### Results for crystals of space group P4/mmm: density, formation energy and mean nearest-neighbour distance

For 10 crystals of space group P4/mmm, the density, formation energy and mean nearest-neighbour distance were calculated with SevenNet-0, using SevenNet 0.13.0. The results are given in the table below.

```
crystal	density (g/cm³)	formation energy (eV/atom)	mean nearest-neighbour distance (Å)
Zn4Bi2S	6.7	0.1554	2.7837
VMo7	9.6	-0.0323	2.7197
NiW	15.0	-0.0263	2.6463
HfVGe2	8.5	-0.1841	2.6222
Al4Ni3Pt	7.8	-0.7438	2.5273
ZrNbPb2O6	8.0	-2.1819	2.2291
ZrVN2	6.5	-1.2360	2.1810
Sc2ZrPbO6	6.2	-2.5392	2.1532
BaCaTi2O6	4.9	-3.1139	2.1411
LaScAl2O6	5.3	-3.1124	2.0027
```

The highest density in the table belongs to NiW (15.0 g/cm³), and the lowest belongs to BaCaTi2O6 (4.9 g/cm³). The density and the mean nearest-neighbour distance mostly move in the same direction. A crystal with a higher density usually also has a larger mean nearest-neighbour distance. One exception: HfVGe2 has a higher density than Zn4Bi2S (8.5 g/cm³ against 6.7 g/cm³), while the mean nearest-neighbour distance of HfVGe2 is smaller (2.6222 Å against 2.7837 Å). Splitting the table by whether the crystals contain oxygen gives 4 crystals with a mean density of 6.1 g/cm³, and a mean of 9.0 g/cm³ for the rest.